**Computed transverse speed of sound, Poisson's ratio, elastic constant C11 and longitudinal speed of sound of crystals that contain sodium**

Calculations with PET-OMat-S+D3(BJ), run in UPET, gave the transverse speed of sound, Poisson's ratio, elastic constant C11 and longitudinal speed of sound of 13 crystals that contain sodium, which are listed in the table.

```
crystal              transverse speed of sound (km/s)  Poisson's ratio  C11 (GPa)  longitudinal speed of sound (km/s)
Na2PdC2 (P-3m1)                                   2.5            0.308      48.34                                 4.8
Cs2NaYCl6 (Fm-3m)                                 1.8            0.272      40.62                                 3.3
Cs2NaInCl6 (Fm-3m)                                1.9            0.251      42.52                                 3.4
NaLaMgMoO6 (F-43m)                                2.9            0.363     258.55                                 6.2
NaLi5Bi2 (P3m1)                                   2.1            0.191      64.98                                 3.4
NaLi5Sb2 (P3m1)                                   2.7            0.188      72.48                                 4.4
CsNaPb2Cl6 (P4/mmm)                               1.7            0.286      51.32                                 3.1
Cs2NaScCl6 (Fm-3m)                                2.1            0.251      44.44                                 3.6
CsNaPb2Br6 (P4/mmm)                               1.4            0.306      45.72                                 2.7
Na3SbS3 (R3c)                                     2.4            0.245      61.39                                 4.1
Cs2NaAlCl6 (Fm-3m)                                2.1            0.254      43.03                                 3.7
NaBeBi (P6_3/mmc)                                 2.3            0.178     132.47                                 3.6
Na2S (antifluorite)                               3.0            0.287      56.57                                 5.4
```

The transverse speed of sound and the longitudinal speed of sound mostly rose together: crystals with a higher transverse speed of sound generally showed a higher longitudinal speed of sound. The tendency did not hold for NaBeBi and Cs2NaAlCl6. Although the transverse speed of sound of NaBeBi was higher (2.3 km/s, compared with 2.1 km/s), its longitudinal speed of sound came out lower (3.6 km/s, compared with 3.7 km/s). The 6 crystals that contain caesium had a mean transverse speed of sound of 1.8 km/s, against 2.6 km/s for the remaining crystals. Of the crystals in the table, Na2S had the highest transverse speed of sound, at 3.0 km/s, and CsNaPb2Br6 the lowest transverse speed of sound, at 1.4 km/s.